# Calculated band gap, surface energy and work function of films with (11-20) faces that contain selenium

For 8 films with (11-20) faces that contain selenium, the band gap, surface energy and work function were computed with PBEsol. The program used was VASP 6.6.1. The table summarises the results.

| crystal | crystal structure | film | band gap (eV) | surface energy (J/m²) | work function (eV) |
|---|---|---|---|---|---|
| CdCuSe2(11-20) | R3m | 8.0 Å | 0.00 | 0.353 | 5.493 |
| Pb2TeSe(11-20) | R-3m | 6.8 Å | 0.00 | 0.548 | 4.391 |
| CoPtSeO(11-20) | R3m | 7.7 Å | 0.00 | 0.608 | 4.951 |
| Ni2SeS(11-20) | P-6m2 | 5.3 Å | 0.00 | 0.645 | 5.040 |
| NaNbSe2(11-20) | P6_3/mmc | 5.3 Å | 0.00 | 0.939 | 4.109 |
| TaInSe2(11-20) | P-6m2 | 5.1 Å | 0.00 | 0.978 | 4.226 |
| Ti2SeS(11-20) | P-6m2 | 11.5 Å | 0.00 | 1.298 | 3.807 |
| HfSe(11-20) | WC type | 8.7 Å | 0.00 | 1.706 | 3.596 |

Broadly speaking, the work function decreases as the surface energy increases in this set, so that a higher surface energy generally means a smaller work function. Not every crystal fits this picture. For Ni2SeS(11-20) the surface energy is 0.645 J/m², which is higher than the 0.548 J/m² of Pb2TeSe(11-20), but for Pb2TeSe(11-20) the work function is 4.391 eV, and that of Ni2SeS(11-20), 5.040 eV, is larger. Among these crystals, the surface energy is highest for HfSe(11-20) and lowest for CdCuSe2(11-20), with values of 1.706 J/m² and 0.353 J/m² respectively.